For 7 point defects in crystals that contain selenium, I computed the gap between filled and empty levels, defect formation energy and maximum shift of a host atom with GPAW at the PBE level, and the results are collected in the following table.

```
crystal     crystal structure                                                                       defect  gap between filled and empty levels (eV)  defect formation energy (eV)  max. shift of a host atom (Å)
SnPbSeS                   R3m                                          Sn-on-Se antisite, cell of 28 atoms                                     0.000                           2.0                            0.2
Ga2Se3                     Cc                                             H interstitial, cell of 31 atoms                                     0.000                           1.2                            0.2
GeSb2Te3Se                  –           Ge-on-Te antisite (next to 3 Ge and 3 Sb), sheet, cell of 28 atoms                                     0.000                           1.3                            0.2
Ga2TeSe                     –           Se-on-Ga antisite (next to 1 Ga and 3 Se), sheet, cell of 36 atoms                                     0.000                           2.2                            0.5
Cd4SeS3                 P-43m                                                 Se vacancy, cell of 31 atoms                                     1.462                           2.7                            0.6
In2CdSe4                P-42m                                                 Cd vacancy, cell of 27 atoms                                     0.432                           2.7                            0.7
Ge3TeSeS                   Cm  S interstitial, −1.5% biaxial strain in the (11-20) plane, cell of 25 atoms                                     0.291                           1.7                            1.0
```

The table shows a general trend of higher defect formation energies in crystals with larger gaps between filled and empty levels. The tendency does not hold for the S interstitial in Ge3TeSeS and the Se-on-Ga antisite in Ga2TeSe. The gap between filled and empty levels is 0.291 eV for the S interstitial in Ge3TeSeS and 0.000 eV for the Se-on-Ga antisite in Ga2TeSe, so it is larger for the S interstitial in Ge3TeSeS, whereas the defect formation energy of the S interstitial in Ge3TeSeS (1.7 eV) is lower than that of the Se-on-Ga antisite in Ga2TeSe (2.2 eV).

The defect energies are for neutral defects, with atoms exchanged with the pure elements.